Calculated maximum atomic spin moment, volume per atom and Fermi velocity: crystals that contain nickel

This table covers 9 crystals that contain nickel. For each crystal it gives maximum atomic spin moment, volume per atom and Fermi velocity, as calculated with LDA in the unnamed plane-wave code.

| crystal | structure | max. spin moment of an atom (μB) | volume per atom (Å³) | mean Fermi velocity (×10⁵ m/s) |
|---|---|---|---|---|
| CoNiSi | half-Heusler | 0.638 | 11.96 | 2.1 |
| MnNi3 | Cu3Au type | 2.703 | 10.32 | 2.2 |
| GaNi3 | Cu3Au type | 0.177 | 10.62 | 2.2 |
| CoNiCuPt | Pmmm | 1.627 | 11.56 | 2.5 |
| MnNi | CsCl type | 3.273 | 11.31 | 3.0 |
| MnNi | P4/mmm | 3.189 | 11.32 | 3.2 |
| MnNiS2 | R-3m | 3.139 | 13.14 | 3.8 |
| MnGaNiRh | Pmmm | 3.388 | 12.26 | 4.0 |
| MnInNiRh | Pmmm | 3.603 | 13.72 | 4.3 |

- At 13.72 Å³, MnInNiRh has the largest volume per atom in the table. At the other end stands MnNi3, with 10.32 Å³.
- In most pairs of crystals, the one with the larger volume per atom also has the higher Fermi velocity.
- Compare CoNiSi with MnNi (CsCl type). The volume per atom of CoNiSi is larger: 11.96 Å³ against 11.31 Å³. The Fermi velocity of CoNiSi is lower: 2.1 ×10⁵ m/s against 3.0 ×10⁵ m/s.